We calculated the volume per atom and density of 14 crystals of space group P-6m2 that contain oxygen with PBE in VASP 6.6.1. The table collects the results. The column of mean atomic mass comes from the formula, not from the calculations.

| crystal | mean atomic mass (u) | volume per atom (Å³) | density (g/cm³) |
|---|---|---|---|
| MgSi4O8 | 20.4 | 16.2 | 2.1 |
| CaAl4O | 27.3 | 18.3 | 2.5 |
| NaAl5O2 | 23.7 | 13.3 | 3.0 |
| ZnH4O3 | 14.7 | 7.3 | 3.3 |
| Ti5N2O3 | 31.5 | 9.8 | 5.3 |
| Sb2Te4O | 110.0 | 30.2 | 6.1 |
| ZnInO | 65.4 | 17.8 | 6.1 |
| CdSnO2 | 65.8 | 17.0 | 6.4 |
| Cd2SO | 68.2 | 17.5 | 6.5 |
| La2HfO2 | 97.7 | 24.9 | 6.5 |
| Cu3O2 | 44.5 | 11.2 | 6.6 |
| InCuO | 64.8 | 15.4 | 7.0 |
| Ta2PbO3 | 102.8 | 24.2 | 7.1 |
| FeIrO | 88.0 | 12.4 | 11.7 |

In the table, the largest volume per atom belongs to Sb2Te4O (30.2 Å³) and the smallest volume per atom to ZnH4O3 (7.3 Å³). A higher mean atomic mass mostly goes with a larger volume per atom. Compared with CaAl4O, FeIrO has the higher mean atomic mass (88.0 u against 27.3 u), yet its volume per atom is smaller, at 12.4 Å³ against 18.3 Å³.